Results for crystals of space group Cmmm: formation energy, density of states near the Fermi level and mean nearest-neighbour distance

VASP was used to calculate formation energy, density of states near the Fermi level and mean nearest-neighbour distance at the r2SCAN level for 9 crystals of space group Cmmm, and the table reports the values obtained.

| crystal | formation energy (eV/atom) | DOS within 0.2 eV of the Fermi level (states/eV per atom) | mean nearest-neighbour distance (Å) |
|---|---|---|---|
| Ba3Co | 0.39 | 0.9 | 3.0042 |
| ZnHg3Te4 | -0.09 | 0.4 | 2.8684 |
| TiMo3 | -0.06 | 0.8 | 2.7104 |
| MnIr | -0.14 | 0.9 | 2.5936 |
| Ta2SiGe | -0.14 | 0.4 | 2.5846 |
| Al4CuRu | -0.40 | 0.3 | 2.5734 |
| HfTiSe4 | -1.27 | 0.1 | 2.5575 |
| Ta3NbC4 | -0.72 | 0.3 | 2.2279 |
| VCoO4 | -1.96 | 0.4 | 1.8707 |

Of all entries, Ba3Co has the largest mean nearest-neighbour distance, 3.0042 Å, and VCoO4 the smallest, 1.8707 Å. On the whole, mean nearest-neighbour distance follows formation energy. Entries with a higher formation energy mostly show a larger mean nearest-neighbour distance. Compare TiMo3 (formation energy -0.06 eV/atom, mean nearest-neighbour distance 2.7104 Å) with ZnHg3Te4 (formation energy -0.09 eV/atom, mean nearest-neighbour distance 2.8684 Å). Here the crystal with the higher formation energy has the smaller mean nearest-neighbour distance.